## Table of lattice parameter a, density of states near the Fermi level and formation energy for crystals of space group P-62m that contain hafnium

Here we look at 7 crystals of space group P-62m that contain hafnium. Their lattice parameter a, density of states near the Fermi level and formation energy were calculated in CP2K with PBE, and the table below shows the results. Only the mean atomic mass stands apart here, as it is obtained from the formula and not from the calculations.

```
crystal	a (Å)	mean atomic mass (u)	DOS within 0.2 eV of the Fermi level (states/eV per atom)	formation energy (eV/atom)
LiHf5	5.4905	149.9	1.17	0.186
Hf5Ta	5.4802	178.9	1.16	0.089
Hf5Cd	5.4866	167.5	0.80	0.051
HfAlNi	6.7881	88.1	0.47	-0.703
Hf6Sn2B	7.6164	146.6	0.47	-0.390
Hf3Bi2S3	7.3463	131.2	0.22	-0.839
Hf3As2S3	7.1625	97.7	0.14	-1.174
```

There is a general tendency in the table for the lattice parameter a to decrease as the density of states near the Fermi level increases. You can see an exception in Hf6Sn2B and Hf3As2S3: Hf6Sn2B has the higher density of states near the Fermi level of the two, 0.47 states/eV per atom compared with 0.14 states/eV per atom, and still its lattice parameter a (7.6164 Å) is larger than that of Hf3As2S3 (7.1625 Å). The lattice parameter a is largest for Hf6Sn2B, at 7.6164 Å, and smallest for Hf5Ta, at 5.4802 Å.